Here are 11 films with (110) faces with their minimum direct gap and electron affinity. The values were calculated with PBEsol, using VASP 6.6.1. For the crystal structures, a relaxation with another method, PBE, was done first.

```
crystal         crystal structure              film  minimum direct gap (eV)  electron affinity (eV)
GeSn(110)             zinc blende   8.8 Å, H-capped                      0.6                   3.944
YN(110)                 rock salt            10.4 Å                      0.6                   2.415
MgSnPb4S6(110)               P2/m            10.8 Å                      0.6                   4.066
SiGe(110)             zinc blende  11.9 Å, H-capped                      0.9                   3.550
InCuSe2(110)                I-42d             6.2 Å                      0.9                   4.433
BAs(110)              zinc blende            15.3 Å                      1.4                   4.885
NbNO(110)                  I4_1md             9.7 Å                      1.6                   4.697
SnSiO4(110)              I4_1/amd             9.3 Å                      1.7                   6.217
AlCuS2(110)                 I-42d             7.5 Å                      1.9                   3.801
CdF2(110)                fluorite             9.7 Å                      2.8                   4.770
CsTlBrCl(110)                P4mm             6.9 Å                      3.6                   1.680
```

If you sort the crystals by electron affinity, the minimum direct gap jumps around without any clear trend.